### Results: elastic constant C11 and Fermi velocity of crystals of two elements

Listed below are 6 crystals of two elements and their elastic constant C11 and Fermi velocity, each computed in VASP 6.6.1 with PBE+D3(BJ).

```
crystal	structure	C11 (GPa)	mean Fermi velocity (×10⁵ m/s)
TaS2	R3m	206	2.785
CuCl2	P4/mmm	143	4.181
CuBr2	P4/mmm	116	4.661
ZrTe2	CdI2 type	75	5.360
InS	P6_3/mmc	74	5.692
CuI2	P4/mmm	89	5.803
```

- Of the crystals listed, TaS2 has the highest elastic constant C11, 206 GPa, and InS has the lowest elastic constant C11, 74 GPa.
- The Fermi velocities roughly run against the elastic constants C11, with the lower Fermi velocities found mostly among the crystals of higher elastic constant C11.
- Compare CuI2 and ZrTe2: the elastic constant C11 is higher for CuI2 (89 GPa against 75 GPa), whereas the Fermi velocity of CuI2 is higher (5.803 ×10⁵ m/s against 5.360 ×10⁵ m/s). This does not follow the tendency.